Data set on point defects in crystals that contain gallium: distance to the site's neighbours, density of states near the Fermi level and change in volume per atom

In the table, 11 point defects in crystals that contain gallium are listed together with their distance to the site's neighbours, density of states near the Fermi level and change in volume per atom, obtained from PBEsol calculations performed in VASP 6.6.1.

```
crystal     crystal structure                      defect  mean distance to neighbours (Å)  DOS within 0.4 eV of the Fermi level (states/eV per atom)  change in volume (%)
GaIn6BN8                P-42m                    16.7% Sn                            2.081                                                        0.1                 0.787
GaIn2Te2Se               P3m1                      25% Pb                            3.203                                                        0.4                 2.509
Ga4As3N                    Cm                    8.33% Ge                            2.447                                                        0.1                -0.121
Ga2PN                    P3m1   S-doped, cell of 36 atoms                            2.346                                                        0.1                 0.540
Ga2SbP                   P3m1  Mg-doped, cell of 36 atoms                            2.602                                                        0.1                 0.346
GaBSb2                   P3m1                    11.1% Pb                            2.801                                                        0.2                 2.090
Li2GaAu                 F-43m                      25% Pb                            2.851                                                        0.3                 5.849
Ga6Sb2As3P                 Cm                     16.7% S                            2.669                                                        0.3                -0.209
SrAl2GaAs                P3m1  Si-doped, cell of 30 atoms                            2.503                                                        0.3                -0.482
Ga3Pt5                   Cmmm  Zn-doped, cell of 32 atoms                            2.765                                                        0.3                -0.280
Al7Ga                    Cmmm  Zn-doped, cell of 32 atoms                            2.830                                                        0.4                -0.415
```

The smallest distance to the site's neighbours was calculated for GaIn6BN8 with 16.7% Sn, 2.081 Å, whereas GaIn2Te2Se with 25% Pb reaches the largest distance to the site's neighbours in the set, 3.203 Å. A broad positive relation between density of states near the Fermi level and distance to the site's neighbours is observed: a higher density of states near the Fermi level mostly goes with a larger distance to the site's neighbours. Compare Si-doped SrAl2GaAs and GaBSb2 with 11.1% Pb: the density of states near the Fermi level is higher for Si-doped SrAl2GaAs (0.3 states/eV per atom against 0.2 states/eV per atom), whereas the distance to the site's neighbours of Si-doped SrAl2GaAs is smaller (2.503 Å against 2.801 Å). This does not follow the tendency. Separating the 3 crystals that contain nitrogen from the others gives mean distances to the site's neighbours of 2.291 Å and 2.778 Å, respectively.